Worked example: distance to the site's neighbours and maximum gap near the Fermi level for point defects in crystals that contain silicon

Each row of the table is one of 8 point defects in crystals that contain silicon. The columns give distance to the site's neighbours and maximum gap near the Fermi level, calculated with PBE and the program VASP 6.6.1.

```
crystal	crystal structure	defect	mean distance to neighbours (Å)	max. gap near the Fermi level (eV)
SiGeSn4N8	Pm	25% Al	1.9028	1.08
Si3SnO8	Immm	Ge-doped, cell of 48 atoms	1.9140	2.95
SiC	P6_3mc	4.17% N	1.9199	1.53
SiGe2Sn3N8	Imm2	Ga-doped, cell of 28 atoms	2.1335	0.76
BaSi2	Pnma	As-doped, cell of 24 atoms	2.4752	0.76
BaAlSiH	P3m1	11.1% P, +0.5% biaxial strain in the (0001) plane	2.5426	0.67
SiGe	zinc blende	Sb-doped, cell of 32 atoms	2.6052	0.52
CrSi2	P6_422	Sn-doped, cell of 27 atoms	2.6278	0.25
```

The maximum gap near the Fermi level ranges from 0.25 eV for Sn-doped CrSi2 to 2.95 eV for Ge-doped Si3SnO8. So Ge-doped Si3SnO8 has the largest value, and Sn-doped CrSi2 has the smallest. The distance to the site's neighbours and the maximum gap near the Fermi level are roughly opposed here. A larger distance to the site's neighbours generally comes with a smaller maximum gap near the Fermi level. Ge-doped Si3SnO8 and SiGeSn4N8 with 25% Al run against this tendency. Although Ge-doped Si3SnO8 has the larger distance to the site's neighbours (1.9140 Å, compared with 1.9028 Å for SiGeSn4N8 with 25% Al), its maximum gap near the Fermi level of 2.95 eV is larger than the 1.08 eV of SiGeSn4N8 with 25% Al. The distance to the site's neighbours hardly separates Ge-doped Si3SnO8 from SiC with 4.17% N: 1.9140 Å against 1.9199 Å. The maximum gap near the Fermi level separates them clearly: 2.95 eV against 1.53 eV.